### The gap between filled and empty levels and substitution energy of selenium-doped crystals that contain tellurium

Using VASP 6.6.1 with PBEsol, the gap between filled and empty levels and substitution energy were calculated for 10 selenium-doped crystals that contain tellurium, and the results are gathered in the table.

| crystal | crystal structure | defect | gap between filled and empty levels (eV) | substitution energy (eV) |
|---|---|---|---|---|
| MgZnCdTe3 | P6_3mc | Se-doped, cell of 36 atoms | 0.96 | -0.687 |
| ZnTe | zinc blende | Se-doped, cell of 32 atoms | 1.18 | -0.415 |
| Cd5Te4S | R3m | Se-doped, cell of 30 atoms | 0.24 | -0.365 |
| HgCdTe2 | P-4m2 | Se-doped, cell of 32 atoms | 0.00 | -0.181 |
| Mg3TeC | Pm-3m | Se-doped, cell of 40 atoms | 0.81 | -0.614 |
| GaAgTe2 | I-42d | Se-doped, cell of 32 atoms | 0.00 | 2.206 |
| Cd2Hg4Te3S3 | P3m1 | Se-doped, cell of 36 atoms | 0.00 | -0.044 |
| GeBi2Te2S2 | – | Se-doped, sheet, cell of 28 atoms | 0.06 | 0.074 |
| AgAuTe4 | P2/c | Se-doped, cell of 24 atoms | 0.00 | 0.033 |
| HgTe | zinc blende | Se-doped, cell of 32 atoms | 0.00 | -0.058 |

Of the crystals in the table, 3 contain mercury. Their mean gap between filled and empty levels is 0.00 eV, against 0.46 eV for the others. In this set the gap between filled and empty levels and the substitution energy pull in opposite directions: where the gap between filled and empty levels is larger, the substitution energy is mostly lower. Still, there are departures from the trend, such as Se-doped GeBi2Te2S2 and Se-doped HgCdTe2. Here Se-doped GeBi2Te2S2 has the larger gap between filled and empty levels, at 0.06 eV against 0.00 eV, while its substitution energy is higher, at 0.074 eV against -0.181 eV. All defects considered here are neutral. Their energies are for atoms exchanged with the pure elements.